I ran PBEsol calculations in the unnamed code for 12 films with (10-10) faces that contain palladium. The table gives the resulting mean nearest-neighbour distance and work function for each of them.

```
crystal             crystal structure                     film  mean nearest-neighbour distance (Å)  work function (eV)
Pd3PtTe4(10-10)                     –   7 Å, Te at the surface                                2.708                4.69
Pd3PtTe2Se2(10-10)                  –   7 Å, Se at the surface                                2.660                5.23
Pd(10-10)                           –   9 Å, Pd at the surface                                2.657                5.30
Y3Ga3Pd2Pt4(10-10)                  –  11 Å, Pd at the surface                                2.638                3.56
AuPd2Te6(10-10)                 P-31m                   12.3 Å                                2.634                4.88
Pd3PtTe2S2(10-10)                   –    7 Å, S at the surface                                2.604                5.46
TiPdGe(10-10)                   P-62m                   13.2 Å                                2.534                4.41
CuPd(10-10)                         –   9 Å, Cu at the surface                                2.521                4.89
FePd(10-10)                      R-3m                    6.2 Å                                2.511                4.68
NiPd(10-10)                      R-3m                    5.4 Å                                2.476                4.91
Fe3Co3NiPd2(10-10)               P31m                    7.7 Å                                2.398                4.52
Co2PdSi6(10-10)                 P-3m1                    6.5 Å                                2.280                4.98
```

The mean nearest-neighbour distance ranges from 2.280 Å for Co2PdSi6(10-10) up to 2.708 Å for Pd3PtTe4(10-10). The work function and mean nearest-neighbour distance columns show no clear relation to each other.